Overview of defect formation energy and outward shift of the neighbours for carbon vacancies in crystals that contain carbon

I've put the defect formation energy and outward shift of the neighbours of 13 carbon vacancies in crystals that contain carbon into the table below. The figures come from PBE calculations run in VASP.

```
crystal  crystal structure                                                                            defect  defect formation energy (eV)  mean outward shift of neighbours (Å)
TaSiC2              P6_3mc                               C vacancy (next to 1 Si and 3 Ta), cell of 31 atoms                         0.999                                  −0.1
Si5PbC6               P3m1                                         C vacancy (site 5 of 6), cell of 35 atoms                         4.252                                   0.0
Si2GeC3               P3m1                               C vacancy (next to 3 Ge and 1 Si), cell of 23 atoms                         2.362                                   0.0
SiC7                 P-42m  C vacancy (site 2 of 3), −1% biaxial strain in the (001) plane, cell of 31 atoms                         3.132                                   0.0
Ta3NbC4               R-3m                               C vacancy (next to 3 Nb and 3 Ta), cell of 31 atoms                         0.430                                   0.1
TaVC                  P3m1                                                       C vacancy, cell of 26 atoms                         2.704                                   0.1
ZrHfC2              P4/mmm                               C vacancy (next to 2 Hf and 4 Zr), cell of 31 atoms                         1.183                                   0.1
Zr3NbC4               R-3m                               C vacancy (next to 3 Nb and 3 Zr), cell of 31 atoms                         0.962                                   0.1
Ti2CN               P4/mmm                                                       C vacancy, cell of 31 atoms                         0.717                                   0.1
Si4SnC5                R3m                                         C vacancy (site 4 of 5), cell of 39 atoms                         2.946                                   0.1
Si7C                 P-43m                                                       C vacancy, cell of 31 atoms                         3.259                                   0.1
Ga2CO                 P3m1                                                       C vacancy, cell of 35 atoms                        −0.635                                   0.1
Si3C                  P3m1                                         C vacancy (site 1 of 2), cell of 31 atoms                         3.083                                   0.3
```

Of all the crystals here, the C vacancy in Si5PbC6 has the highest defect formation energy (4.252 eV) and the C vacancy in Ga2CO the lowest (−0.635 eV). I can't see any clear relation between outward shift of the neighbours and defect formation energy in this table. The 7 crystals that contain silicon have a mean defect formation energy of 2.862 eV, compared with 0.894 eV for the rest. Each defect is neutral, and its energy is taken relative to the pure elements for the atoms exchanged.